Sheets that contain selenium: ionisation energy, minimum direct gap and electron affinity

I calculated the ionisation energy, minimum direct gap and electron affinity of 7 sheets that contain selenium with PBEsol+D3, running PySCF, and set out the values in the table below. I did not relax the structures with the method used for the properties but beforehand, with PBE+D3(BJ).

```
crystal,form,ionisation energy (eV),minimum direct gap (eV),electron affinity (eV)
Sb2TeSe2,3 layers,5.020,0.316,4.7
BiSb3Te2Se4,2 layers,5.183,0.491,4.7
As2Se3,3 layers,4.977,0.707,4.3
Sb2Te2Se,single layer,4.970,0.930,4.3
InSe,2 layers,5.620,1.056,4.6
In3Se2S,single layer,6.195,1.728,4.6
In2SeS,single layer,5.662,1.824,3.8
```

The largest minimum direct gap in the table belongs to In2SeS and the smallest to Sb2TeSe2. By and large, electron affinity and minimum direct gap run against each other in this table. Consider InSe and As2Se3. The electron affinity is 4.6 eV for InSe and 4.3 eV for As2Se3, so InSe has the larger electron affinity. Its minimum direct gap, however, is larger: 1.056 eV, as against 0.707 eV. Likewise, In3Se2S has a larger electron affinity than Sb2Te2Se, at 4.6 eV against 4.3 eV, while its minimum direct gap of 1.728 eV is nonetheless larger than the value of 0.930 eV for Sb2Te2Se. Among the crystals that contain indium, of which there are 3, the minimum direct gap averages 1.536 eV, while among the rest it averages 0.611 eV.